# Calculated lattice parameter a, net spin moment per atom and degree of spin polarisation near the Fermi level of crystals of space group Im-3m

Lattice parameter a, net spin moment per atom and degree of spin polarisation near the Fermi level, calculated with PBEsol in VASP, for 14 crystals of space group Im-3m. Values are below.

| crystal | a (Å) | net moment per atom (μB) | degree of spin polarisation (%) |
|---|---|---|---|
| Co7Ru | 5.619 | 1.672 | 74.0 |
| Fe4Co3Pt | 5.724 | 2.090 | 72.2 |
| Fe4Co3Ni | 5.595 | 2.065 | 71.9 |
| MnGa4Ir3 | 5.990 | 0.128 | 64.2 |
| Ti3Co5 | 5.741 | 0.293 | 57.7 |
| Fe5Co3 | 5.604 | 2.281 | 34.8 |
| Ga4CoIr3 | 5.977 | 0.054 | 33.7 |
| Ti3AlCo4 | 5.817 | 0.232 | 23.5 |
| Ni3Ru5 | 5.843 | 0.082 | 20.1 |
| FeMo7 | 6.194 | 0.240 | 14.5 |
| Ti4Al3Ru | 6.249 | 0.167 | 8.1 |
| Al5Co3 | 5.800 | 0.071 | 7.3 |
| Rh3Ru5 | 6.046 | 0.276 | 5.6 |
| Fe7W | 5.682 | 1.720 | 3.8 |

- Most crystals here follow one pattern. The larger the lattice parameter a, the smaller the net spin moment per atom. A few break it.
- FeMo7 and Al5Co3 go against this. Lattice parameter a: 6.194 Å for FeMo7, 5.800 Å for Al5Co3. Net spin moment per atom: 0.240 μB for FeMo7, 0.071 μB for Al5Co3. So FeMo7 has the larger lattice parameter a but the larger net spin moment per atom.
- A further exception is Ti4Al3Ru versus Ga4CoIr3. Ti4Al3Ru has lattice parameter a 6.249 Å and net spin moment per atom 0.167 μB. Ga4CoIr3 has lattice parameter a 5.977 Å and net spin moment per atom 0.054 μB. The larger lattice parameter a goes with the larger net spin moment per atom here too.
- Average net spin moment per atom: 1.679 μB over the 5 crystals that contain iron, 0.331 μB over all others.
- The net spin moment per atom of Fe5Co3 is the largest here, 2.281 μB. That of Ga4CoIr3 is the smallest, 0.054 μB.